Data set on elemental crystals: density of states near the Fermi level and density

Calculated values of density of states near the Fermi level and density are given for 14 elemental crystals. All calculations were carried out in VASP at the optB86b-vdW level.

```
crystal  structure  DOS within 0.2 eV of the Fermi level (states/eV per atom)  density (g/cm³)
Ge         diamond                                                      0.033             5.04
As            Cmce                                                      0.057             5.42
Ag             hcp                                                      0.286            10.43
As           Pm-3m                                                      0.439             6.13
Se            Pbam                                                      0.494             5.43
Ir             fcc                                                      0.938            22.19
Zr             hcp                                                      1.022             6.63
Pd             bcc                                                      1.286            11.77
Co             bcc                                                      1.521             9.12
Ni             fcc                                                      1.693             9.19
Pt             fcc                                                      1.855            21.04
Pt             hcp                                                      1.942            20.91
Pd             fcc                                                      2.157            11.88
Pd             hcp                                                      2.377            11.82
```

The lowest density of states near the Fermi level was calculated for Ge, 0.033 states/eV per atom, whereas Pd (hcp) reaches the highest density of states near the Fermi level in the set, 2.377 states/eV per atom. When the crystals are compared in pairs, the one with the higher density of states near the Fermi level usually also has the higher density. Compare Ni and Ir: the density of states near the Fermi level is higher for Ni (1.693 states/eV per atom against 0.938 states/eV per atom), whereas the density of Ni is lower (9.19 g/cm³ against 22.19 g/cm³). This does not follow the tendency. The 3 crystals that contain palladium have a mean density of states near the Fermi level of 1.940 states/eV per atom, against 0.935 states/eV per atom for the rest.